Reading a table of crystals of three elements: formation energy, volume per atom and net spin moment per atom

Consider the following 11 crystals of three elements. Their formation energy, volume per atom and net spin moment per atom were calculated using the unnamed code at the PBEsol level, and the results are given in the table. The mean atomic mass is not a result of the calculations. It follows directly from the chemical formula.

```
crystal             formation energy (eV/atom)  mean atomic mass (u)  volume per atom (Å³)  net moment per atom (μB)
TbYZn4 (P6/mmm)                          -0.38                  84.9                  19.2                      1.04
MnAl2O4 (spinel)                         -2.60                  24.7                   9.8                      0.00
CsNiCl3 (P6_3/mmc)                       -1.27                  59.6                  25.5                      0.40
CrInO3 (Pnma)                            -1.76                  43.0                  10.4                      0.60
FeNi6Pt (P4/mmm)                         -0.06                  75.4                  11.2                      0.87
Al2CoIr (P4/mmm)                         -0.78                  76.3                  12.4                      0.06
V3Ni4Si (Pm)                             -0.26                  52.0                  11.4                      0.17
Fe2CoPt5 (I4/mmm)                        -0.16                 143.3                  13.8                      1.22
InFe3Cu4 (Pmmm)                           0.16                  67.1                  12.4                      0.88
Rb2CoSe2 (Ibam)                          -0.69                  77.6                  30.0                      0.60
FeCo2Ni (Pmmm)                            0.03                  58.1                  10.6                      1.58
```

Of all the crystals listed, FeCo2Ni has the largest net spin moment per atom (1.58 μB) and MnAl2O4 the smallest (0.00 μB). Crystals with a larger net spin moment per atom tend, on the whole, to have a higher formation energy as well. This does not hold for every pair. Although the net spin moment per atom of CrInO3 (0.60 μB) is larger than that of V3Ni4Si (0.17 μB), the formation energy of CrInO3 is lower: -1.76 eV/atom against -0.26 eV/atom. Comparing TbYZn4 with FeNi6Pt gives another exception. Although TbYZn4 has the larger net spin moment per atom, at 1.04 μB against 0.87 μB, its formation energy of -0.38 eV/atom is lower than the -0.06 eV/atom found for FeNi6Pt.